Calculations with MACE 0.3.16 at the MACE-MPA-0 level yielded the elastic constant C12, Young's modulus, elastic constant C13 and volume per atom reported below for 14 crystals that contain hafnium.

| crystal | C12 (GPa) | Young's modulus (GPa) | C13 (GPa) | volume per atom (Å³) |
|---|---|---|---|---|
| HfSn3Te8 (R-3m) | 15.79 | 27 | 13.45 | 34.77 |
| CaLa2HfZn4 (R-3m) | 40.68 | 52 | 28.35 | 23.70 |
| ZrHfSiGe (P4/mmm) | 121.91 | 149 | 22.90 | 19.69 |
| Zr3HfS8 (R-3m) | 48.69 | 143 | 7.74 | 18.45 |
| Hf2Al3Ir (R-3m) | 96.43 | 206 | 99.14 | 16.94 |
| ZrHfC2 (P4/mmm) | 152.37 | 476 | 148.82 | 12.89 |
| Hf2CN4 (P-3m1) | 140.90 | 108 | 104.51 | 12.24 |
| Mg2HfSnO6 (R3) | 114.03 | 193 | 83.08 | 11.76 |
| Hf2MoN3 (I4/mmm) | 265.75 | 296 | 192.52 | 11.33 |
| Zr3HfO8 (R-3m) | 148.51 | 232 | 206.60 | 11.30 |
| Zr3HfV2N6 (P-3m1) | 115.11 | 281 | 150.66 | 11.28 |
| HfVN2 (P4/mmm) | 177.49 | 277 | 144.36 | 10.48 |
| Hf2SiGeO8 (I-4) | 168.17 | 253 | 140.21 | 10.25 |
| HfTiVN3 (I4mm) | 198.32 | 317 | 152.38 | 10.24 |

The elastic constant C13 and the Young's modulus tend to increase together, so that crystals whose elastic constant C13 is higher mostly show a higher Young's modulus. For Zr3HfO8 and ZrHfC2 the tendency does not hold. With 206.60 GPa, the elastic constant C13 of Zr3HfO8 is higher than the 148.82 GPa of ZrHfC2, yet its Young's modulus, 232 GPa, is lower than 476 GPa.